The following table summarizes the substitution energy and density of states near the Fermi level of 8 point defects in crystals that contain sulfur, as calculated with GPAW at the PBE+D3(BJ) level.

| crystal | crystal structure | defect | substitution energy (eV) | DOS within 0.4 eV of the Fermi level (states/eV per atom) |
|---|---|---|---|---|
| ReSnSeS3 | P3m1 | Ta-doped, cell of 24 atoms | -2.3 | 0.467 |
| HfReSe2S2 | P-6m2 | As-doped, cell of 24 atoms | 0.4 | 0.411 |
| NbMoS4 | P-6m2 | Ti-doped, cell of 24 atoms | -0.1 | 0.353 |
| ReSnS4 | P-6m2 | Sb-doped, cell of 24 atoms | 0.4 | 0.344 |
| ReMoTe2S2 | P3m1 | Sb-doped, cell of 24 atoms | -0.3 | 0.314 |
| NbWS4 | P-6m2 | Sc-doped, cell of 24 atoms | 0.0 | 0.274 |
| ZrWS4 | P-6m2 | V-doped, cell of 24 atoms | 1.2 | 0.248 |
| Pt3Se4S2 | P-3m1 | Ga-doped, cell of 36 atoms | -0.4 | 0.206 |

The density of states near the Fermi level does not vary in any systematic way with the substitution energy for these crystals. The substitution energy ranges from -2.3 eV for Ta-doped ReSnSeS3 to 1.2 eV for V-doped ZrWS4.